Crystals that contain gold: densities

We calculate the densities of 8 crystals that contain gold with PBE in SIESTA 5.4.2 and collect the values in the table below. We obtain the mean atomic mass from the formula, not from the calculations.

| crystal | structure | mean atomic mass (u) | density (g/cm³) |
|---|---|---|---|
| AuBi | P4/mmm | 203.0 | 13.81 |
| AuPt | Cmme | 196.0 | 19.20 |
| InAu | CsCl type | 155.9 | 11.90 |
| NiAu3 | Cu3Au type | 162.4 | 16.46 |
| Mg5Zn5AgAu | Pm | 62.8 | 5.71 |
| AgAu3Sn4 | P2/m | 146.7 | 10.08 |
| Cs2InAuBr6 | Fm-3m | 105.7 | 5.09 |
| K3NaAu8 | P3m1 | 143.0 | 10.17 |

Crystals with a higher density mostly have a higher mean atomic mass as well. AuPt and AuBi go against this tendency: AuPt has the higher density (19.20 g/cm³ against 13.81 g/cm³), yet its mean atomic mass is lower (196.0 u against 203.0 u).

AuBi has heavier atoms than AuPt, yet it is less dense. The reason is the larger volume per atom of AuBi, 24.399 Å³ compared with 16.956 Å³, and density is mass per volume. Cs2InAuBr6 shows the lowest density, 5.09 g/cm³, and AuPt the highest, 19.20 g/cm³.